Formation energy and net spin moment per atom across crystals of space group P2_1

For 12 crystals of space group P2_1, the table gives the formation energy and net spin moment per atom as PBE calculations in Quantum ESPRESSO yield them.

```
crystal,formation energy (eV/atom),net moment per atom (μB)
FeCoSi2,-0.5320,0.25
CoRuSi2,-0.5770,0.23
VP2O7,-2.2045,0.10
MnMoGe2,-0.1039,0.64
CrCoGe2,-0.0533,0.24
TaVO4,-2.5511,0.33
Fe2SiGe,-0.2550,0.51
MnMoSi2,-0.3532,0.45
GaFe2Sb,0.1127,0.67
TiNbO4,-2.6779,0.17
HfVO4,-2.8573,0.17
CoRuSn2,0.0340,0.26
```

VP2O7 has the smallest net spin moment per atom of the set and GaFe2Sb the largest, with 0.10 μB and 0.67 μB. Crystals with a larger net spin moment per atom tend to have a higher formation energy as well. TaVO4 and CrCoGe2 run against this trend: TaVO4 has the larger net spin moment per atom (0.33 μB against 0.24 μB), yet its formation energy is lower, −2.5511 eV/atom against −0.0533 eV/atom. The 4 crystals that contain oxygen have a mean net spin moment per atom of 0.19 μB, the others one of 0.41 μB.